# Distance to the site's neighbours, substitution energy and change in volume per atom of point defects in crystals that contain aluminium

In the table that follows, each of 8 point defects in crystals that contain aluminium is listed with its distance to the site's neighbours, substitution energy and change in volume per atom, as calculated in VASP 6.6.1 with LDA.

```
crystal	crystal structure	defect	mean distance to neighbours (Å)	substitution energy (eV)	change in volume (%)
TiAl2	I4_1/amd	Si-doped, cell of 24 atoms	2.7791	-0.139	-0.94
Al8Cu3Ru	C222	Li-doped, cell of 36 atoms	2.5695	0.422	0.52
AlNi	CsCl type	Ge-doped, cell of 32 atoms	2.4379	0.966	0.14
AlGaIn2As4	R3m	Si-doped, cell of 32 atoms	2.4359	1.156	0.24
Al6Co	R-3m	Ga-doped, cell of 28 atoms	2.4106	0.195	-0.07
AlN	wurtzite	Ga-doped, cell of 48 atoms	1.9287	1.901	0.35
GaAlN2	P3m1	Ge-doped, cell of 36 atoms	1.9009	2.768	1.11
AlInSbN	R3m	O-doped, cell of 28 atoms	1.7815	-2.515	1.09
```

If we order the crystals by change in volume per atom, the distance to the site's neighbours mostly decreases along the list, so a larger change in volume per atom tends to come with a smaller distance to the site's neighbours. One exception is Li-doped Al8Cu3Ru compared with Ga-doped Al6Co. Its change in volume per atom of 0.52 % exceeds the -0.07 % of Ga-doped Al6Co, while its distance to the site's neighbours of 2.5695 Å is larger than the 2.4106 Å of Ga-doped Al6Co. The distance to the site's neighbours is largest for Si-doped TiAl2, at 2.7791 Å, and smallest for O-doped AlInSbN, at 1.7815 Å. If we split the table, the 3 crystals that contain nitrogen come to a mean distance to the site's neighbours of 1.8704 Å, and the remaining ones to 2.5266 Å. The defect energies are for neutral defects, with atoms exchanged with the pure elements.